# Volume per atom and density of states near the Fermi level, calculated for crystals of space group P-3m1

The table lists the volume per atom and density of states near the Fermi level of 10 crystals of space group P-3m1, calculated with PBEsol in VASP 6.6.1. The mean atomic mass is fixed by the formula and does not depend on the calculations.

```
crystal     mean atomic mass (u)  volume per atom (Å³)  DOS within 0.2 eV of the Fermi level (states/eV per atom)
LuSc2N3                       51                11.781                                                       0.03
Nb2C                          66                13.793                                                       0.48
Zr2TaC3                       67                12.079                                                       0.25
TaNb2N3                       68                10.501                                                       0.42
Fe2Pd                         73                12.723                                                       1.08
MgHg2O3                       79                12.592                                                       0.23
CaSn2Sb2                     104                30.949                                                       0.58
MgHfHg2Se4                   115                25.831                                                       0.50
InAgSn2                      115                25.454                                                       0.39
Ag2Au3                       161                19.121                                                       0.28
```

On the whole, the volume per atom rises with the mean atomic mass. Compare Ag2Au3 with CaSn2Sb2: the mean atomic mass is 161 u against 104 u, so higher for Ag2Au3, while the volume per atom of Ag2Au3 is smaller, 19.121 Å³ against 30.949 Å³.